## Films with (100) faces that contain iridium: calculated density of states near the Fermi level, work function and surface energy

For 14 films with (100) faces that contain iridium, the density of states near the Fermi level, work function and surface energy were calculated with GPAW at the PBEsol level. The results are given in the table.

```
crystal          crystal structure    film  DOS within 0.2 eV of the Fermi level (states/eV per atom)  work function (eV)  surface energy (J/m²)
IrWO4(100)                    Cmmm   9.8 Å                                                       0.58               5.549                  1.914
Ir3RuO8(100)                  Cmmm   9.5 Å                                                       0.61               6.026                  1.667
LaIr2Si2(100)               P4/nmm   8.4 Å                                                       0.52               4.084                  1.712
RhIr3(100)                  I4/mmm   7.6 Å                                                       1.57               5.573                  3.263
IrRe3(100)                  I4/mmm   3.9 Å                                                       1.40               4.857                  3.871
IrO2(100)                   rutile  11.2 Å                                                       0.79               6.058                  2.284
Co6Ir(100)                    C2/m   4.1 Å                                                       1.03               4.772                  2.616
CeIr2Si2(100)               I4/mmm   4.1 Å                                                       1.65               4.446                  2.160
ZrTaIr2Si2(100)             Pmn2_1   5.8 Å                                                       0.87               4.624                  2.920
Al4CuIr(100)                  I422   9.0 Å                                                       0.41               4.249                  1.715
TiIrSi2(100)                Pmn2_1   3.9 Å                                                       0.94               4.748                  1.704
NiIrRuSi6(100)                Imm2   5.8 Å                                                       0.31               4.843                  1.490
Al3Cu2Ir(100)                 Cmmm   4.2 Å                                                       0.38               4.698                  1.460
Rh2IrSn(100)                I4/mmm   7.9 Å                                                       0.89               4.943                  1.957
```

The extremes of the density of states near the Fermi level are given by CeIr2Si2(100) with 1.65 states/eV per atom at the upper end and by NiIrRuSi6(100) with 0.31 states/eV per atom at the lower end. A tendency is observed for the surface energy to be higher where the density of states near the Fermi level is higher. Ir3RuO8(100) goes against this: its density of states near the Fermi level is higher than that of Al4CuIr(100) (0.61 states/eV per atom against 0.41 states/eV per atom), yet its surface energy is lower (1.667 J/m² against 1.715 J/m²).